Below are the minimum optical phonon frequency, volume per atom and effective electron mass of 9 crystals that contain cadmium, all calculated with PBE using VASP 6.6.1.

```json
[
  {"crystal": "Y4CdAs4S", "structure": "R3m", "min. optical phonon at Γ (cm⁻¹)": 19, "volume per atom (Å³)": 32.572, "electron mass (mₑ)": 0.352},
  {"crystal": "BeCd3Te2Se2", "structure": "P3m1", "min. optical phonon at Γ (cm⁻¹)": 22, "volume per atom (Å³)": 29.553, "electron mass (mₑ)": 0.083},
  {"crystal": "MgCd2HgSe4", "structure": "Amm2", "min. optical phonon at Γ (cm⁻¹)": 25, "volume per atom (Å³)": 29.303, "electron mass (mₑ)": 0.042},
  {"crystal": "Cd2SeS", "structure": "R3m", "min. optical phonon at Γ (cm⁻¹)": 27, "volume per atom (Å³)": 27.910, "electron mass (mₑ)": 0.078},
  {"crystal": "Zn2Cd2SeS3", "structure": "Pm", "min. optical phonon at Γ (cm⁻¹)": 34, "volume per atom (Å³)": 23.904, "electron mass (mₑ)": 0.122},
  {"crystal": "TiCdSbN", "structure": "P3m1", "min. optical phonon at Γ (cm⁻¹)": 69, "volume per atom (Å³)": 23.378, "electron mass (mₑ)": 0.459},
  {"crystal": "BeCd2HgS4", "structure": "Pm", "min. optical phonon at Γ (cm⁻¹)": 30, "volume per atom (Å³)": 22.831, "electron mass (mₑ)": 0.148},
  {"crystal": "CaCdF4", "structure": "Pmmn", "min. optical phonon at Γ (cm⁻¹)": 83, "volume per atom (Å³)": 13.904, "electron mass (mₑ)": 0.566},
  {"crystal": "Mg2ZnCdO4", "structure": "P4mm", "min. optical phonon at Γ (cm⁻¹)": 86, "volume per atom (Å³)": 11.034, "electron mass (mₑ)": 0.236}
]
```

The volume per atom is largest for Y4CdAs4S (32.572 Å³) and smallest for Mg2ZnCdO4 (11.034 Å³). Crystals with a higher minimum optical phonon frequency mostly have a smaller volume per atom. An exception to this is Zn2Cd2SeS3. Its minimum optical phonon frequency (34 cm⁻¹) is higher than that of BeCd2HgS4 (30 cm⁻¹), yet its volume per atom (23.904 Å³) is larger than the 22.831 Å³ of BeCd2HgS4. The 4 crystals that contain selenium have a mean volume per atom of 27.668 Å³, the others a mean of 20.744 Å³. As a rule, PBE overestimates volumes slightly, and the densities come out slightly too low.